**Table of effective electron mass and band gap for crystals that contain sulfur**

The table holds effective electron mass and band gap for 6 crystals that contain sulfur. The values come from PBE+D4 calculations run in VASP 6.6.1. Before these calculations, each structure was relaxed with PBE+D3(BJ). The mean atomic mass column follows directly from each formula.

```
crystal	electron mass (mₑ)	band gap (eV)	mean atomic mass (u)
Ga3InS4 (P3m1)	0.18	1.28	56.53
Ga3InSe3S (P3m1)	0.12	0.57	74.12
Ga2In2Se3S (P3m1)	0.10	0.57	79.76
GaIn3Se3S (Cm)	0.10	0.51	85.39
In4Se3S (P3m1)	0.08	0.40	91.03
BiSbS2I2 (Pmn2_1)	0.33	1.56	108.11
```

On the whole, sorting by band gap also sorts by effective electron mass, with some departures. The largest band gap in the table belongs to BiSbS2I2 (1.56 eV), the smallest to In4Se3S (0.40 eV). Calculations with PBE+D4 usually give band gaps smaller than those measured.